MACE-MPA-0 calculations in MACE give the density and lattice parameter a shown below for 9 crystals of space group P6_3/mmc that contain phosphorus. Only the mean atomic mass is not a calculated quantity, as it is set by the formula.

```
crystal  density (g/cm³)  a (Å)  mean atomic mass (u)
TaP               11.620  3.373                105.96
HfP                9.729  3.633                104.73
WP2                8.366  3.276                 81.93
SrCuP              4.823  4.079                 60.71
Li2AuP             6.428  4.312                 60.46
CrP                4.452  3.932                 41.48
Li2AgP             4.006  4.356                 38.18
Na3P               1.768  4.955                 24.99
Li3P               1.454  4.244                 12.95
```

Of all entries, TaP has the highest density, at 11.620 g/cm³, and Li3P the lowest, at 1.454 g/cm³. Crystals whose mean atomic mass is higher tend to have a higher density as well. An exception: SrCuP has the higher mean atomic mass (60.71 u against 60.46 u for Li2AuP) but a lower density (4.823 g/cm³ against 6.428 g/cm³). SrCuP is less dense than Li2AuP although its atoms are heavier, because they take up more room: a volume per atom of 20.90 Å³ against 15.62 Å³.